We consider 7 crystals of space group Amm2. For each of them, transverse speed of sound, Poisson's ratio and formation energy were calculated with SevenNet-l3i5, using SevenNet.

```
crystal      transverse speed of sound (km/s)  Poisson's ratio  formation energy (eV/atom)
Fe6Co2NiPt3                             2.264             0.36                     −0.1916
TiNbAl4                                 3.128             0.35                     −0.4355
K4Ag2SbAs                               1.451             0.30                     −0.4275
TiTaAl4                                 2.632             0.36                     −0.3855
ScTaPb2O6                               2.193             0.32                     −2.3541
MnCoB2                                  3.918             0.34                     −0.4001
Zn4Te2SeS                               2.008             0.33                     −0.5817
```

Next we compare the formation energy with the Poisson's ratio. Crystals with a higher formation energy mostly have a higher Poisson's ratio as well. An example against the trend is K4Ag2SbAs compared with Zn4Te2SeS. With −0.4275 eV/atom against −0.5817 eV/atom, K4Ag2SbAs has the higher formation energy. Its Poisson's ratio, however, is lower: 0.30 against 0.33. Look at the column for the formation energy. Its largest entry, −0.1916 eV/atom, is that of Fe6Co2NiPt3. Its smallest entry, −2.3541 eV/atom, is that of ScTaPb2O6.